**Crystals of three elements: maximum zone-centre phonon frequency without LO shift, formation energy, mean nearest-neighbour distance and density**

For 9 crystals of three elements, maximum zone-centre phonon frequency without LO shift, formation energy, mean nearest-neighbour distance and density were calculated with PET-MAD-S 1.6 using UPET. The results are given below.

```json
[
  {"crystal": "Si4GePb", "structure": "Imm2", "max. phonon at Γ, no LO shift (cm⁻¹)": 466.87, "formation energy (eV/atom)": 0.213, "mean nearest-neighbour distance (Å)": 2.443, "density (g/cm³)": 4.59},
  {"crystal": "Ag4SbAs", "structure": "P4mm", "max. phonon at Γ, no LO shift (cm⁻¹)": 160.07, "formation energy (eV/atom)": 0.146, "mean nearest-neighbour distance (Å)": 2.764, "density (g/cm³)": 8.82},
  {"crystal": "TiSiC", "structure": "Cmmm", "max. phonon at Γ, no LO shift (cm⁻¹)": 752.84, "formation energy (eV/atom)": -0.098, "mean nearest-neighbour distance (Å)": 1.966, "density (g/cm³)": 4.17},
  {"crystal": "HfSiC2", "structure": "P-4m2", "max. phonon at Γ, no LO shift (cm⁻¹)": 749.03, "formation energy (eV/atom)": -0.148, "mean nearest-neighbour distance (Å)": 1.984, "density (g/cm³)": 7.45},
  {"crystal": "V2PC", "structure": "P4/mmm", "max. phonon at Γ, no LO shift (cm⁻¹)": 503.54, "formation energy (eV/atom)": -0.241, "mean nearest-neighbour distance (Å)": 2.250, "density (g/cm³)": 5.22},
  {"crystal": "Ga3Pt2Sn", "structure": "R3m", "max. phonon at Γ, no LO shift (cm⁻¹)": 178.36, "formation energy (eV/atom)": -0.581, "mean nearest-neighbour distance (Å)": 2.578, "density (g/cm³)": 10.63},
  {"crystal": "Ag5Br4F", "structure": "I4/mmm", "max. phonon at Γ, no LO shift (cm⁻¹)": 207.23, "formation energy (eV/atom)": -0.612, "mean nearest-neighbour distance (Å)": 2.583, "density (g/cm³)": 6.12},
  {"crystal": "HfNb4N5", "structure": "Immm", "max. phonon at Γ, no LO shift (cm⁻¹)": 598.02, "formation energy (eV/atom)": -1.321, "mean nearest-neighbour distance (Å)": 2.198, "density (g/cm³)": 9.36},
  {"crystal": "SrCdF4", "structure": "R-3m", "max. phonon at Γ, no LO shift (cm⁻¹)": 339.20, "formation energy (eV/atom)": -3.378, "mean nearest-neighbour distance (Å)": 2.354, "density (g/cm³)": 5.27}
]
```

Where the mean nearest-neighbour distance is larger, the maximum zone-centre phonon frequency without LO shift is usually lower. The tendency does not hold for Si4GePb compared with SrCdF4. With mean nearest-neighbour distance values of 2.443 Å and 2.354 Å, their maximum zone-centre phonon frequencies without LO shift are 466.87 cm⁻¹ and 339.20 cm⁻¹, so the maximum zone-centre phonon frequency without LO shift of Si4GePb is higher. The maximum zone-centre phonon frequency without LO shift ranges from 160.07 cm⁻¹ for Ag4SbAs to 752.84 cm⁻¹ for TiSiC. The 3 crystals that contain carbon have a mean maximum zone-centre phonon frequency without LO shift of 668.47 cm⁻¹. For the others the mean is 324.96 cm⁻¹.